# Calculated density and volume per atom of crystals that contain indium

The calculations used PBE+D4 as implemented in the unnamed code. They were carried out for 7 crystals that contain indium. The table gives the resulting density and volume per atom. Mean atomic masses come from the formulas alone. No calculation was needed for them.

```
crystal,density (g/cm³),volume per atom (Å³),mean atomic mass (u)
HfIn4SiO6 (C2),6.92,15.23,63
InTe (rock salt),6.78,29.67,121
In3Se (Cu3Au type),6.77,25.96,106
InSb (zinc blende),5.61,35.01,118
InAs (wurtzite),5.53,28.49,95
InSe (R3m),5.51,29.21,97
InSe (P6_3/mmc),5.44,29.57,97
```

Where the volume per atom is larger, the mean atomic mass is mostly higher too. InSe (R3m) does not fit this pattern when set beside In3Se. Its volume per atom is larger, 29.21 Å³ against 25.96 Å³. Its mean atomic mass is lower, 97 u against 106 u. Sorted by volume per atom, the table starts with HfIn4SiO6 at 15.23 Å³. It ends with InSb at 35.01 Å³.